**Calculated band gap, mean nearest-neighbour distance and density of crystals that contain fluorine**

The table lists the band gap, mean nearest-neighbour distance and density of 15 crystals that contain fluorine, all calculated with r2SCAN+rVV10 in VASP 6.6.1.

```
crystal             structure  band gap (eV)  mean nearest-neighbour distance (Å)  density (g/cm³)
MoF6                    Im-3m           4.62                               1.8347             2.84
CrF6                      R-3           1.88                               1.7387             3.37
MgF2                 fluorite           7.35                               2.1173             3.54
CsCaF3       cubic perovskite           8.01                               2.4345             4.20
Sn2OF2                   C2/m           2.56                               2.1095             5.41
TlAgGeF6                F-43m           3.46                               2.0122             5.53
Ba2ScGaO4F2            I4/mmm           4.07                               2.1711             6.03
LaOF                     R-3m           4.65                               2.4611             6.11
SnPbF4                 C222_1           3.45                               2.1977             6.57
BaGaO2F                P4/mmm           1.71                               2.1473             6.71
GeSnPb2F8                P4mm           3.85                               2.2276             7.00
SnPbF4                 P4/nmm           3.61                               2.2762             7.15
PbIF                   P4/nmm           2.12                               2.8189             7.43
TlF                 rock salt           2.21                               2.7565             8.86
TlF                      Pbcm           3.10                               2.4336             9.10
```

The density ranges from 2.84 g/cm³ for MoF6 to 9.10 g/cm³ for TlF (Pbcm). The mean nearest-neighbour distance and the density tend to rise together: crystals with a larger mean nearest-neighbour distance mostly show a higher density.

With a mean nearest-neighbour distance of 2.4345 Å, CsCaF3 exceeds BaGaO2F (2.1473 Å) in this respect, yet the density of CsCaF3, 4.20 g/cm³, is lower than that of BaGaO2F, 6.71 g/cm³. A further case runs counter to this pattern. Of the two, LaOF has the larger mean nearest-neighbour distance (2.4611 Å, against 2.2276 Å for GeSnPb2F8), and still its density is lower, with 6.11 g/cm³ compared with 7.00 g/cm³. With a mean nearest-neighbour distance of 2.1173 Å for MgF2 and 2.1473 Å for BaGaO2F, the two are almost alike in this respect, while their densities of 3.54 g/cm³ and 6.71 g/cm³ differ clearly. The 3 crystals that contain thallium have a mean density of 7.83 g/cm³, the others one of 5.53 g/cm³.